Calculations with PW91 in VASP give the densities of states near the Fermi level of the 9 crystals that contain bismuth listed in the table below. All crystal structures were first relaxed with a different method, namely PBEsol, and then used in these calculations. One column stands apart: the mean atomic mass is fixed by the formula and is not a result of the calculations.

\begin{tabular}{lrrr}
\hline
crystal & structure & mean atomic mass (u) & DOS within 0.2 eV of the Fermi level (states/eV per atom) \\
\hline
TaBiSe4 & Cmmm & 117.64 & 0.219 \\
CaMnBi2 & P4/nmm & 128.24 & 0.665 \\
InBi & P4/nmm & 161.90 & 0.271 \\
NiBi & NiAs type & 133.84 & 0.618 \\
CaPb2BiAs & P3m1 & 147.68 & 0.338 \\
LiMnBi2 & P4/nmm & 119.96 & 0.709 \\
BiSbSe4 & Cmmm & 107.77 & 0.734 \\
GaCu2Bi & P-6m2 & 101.45 & 0.325 \\
MnCdBi2 & P4/nmm & 146.33 & 0.739 \\
\hline
\end{tabular}

The highest density of states near the Fermi level in the table belongs to MnCdBi2 (0.739 states/eV per atom), the lowest to TaBiSe4 (0.219 states/eV per atom). For the crystals at hand, the mean atomic mass does not follow the density of states near the Fermi level in any recognisable way. For BiSbSe4 the density of states near the Fermi level is 0.734 states/eV per atom, for MnCdBi2 it is 0.739 states/eV per atom, hardly different. The mean atomic mass of the two, 107.77 u and 146.33 u, differs clearly.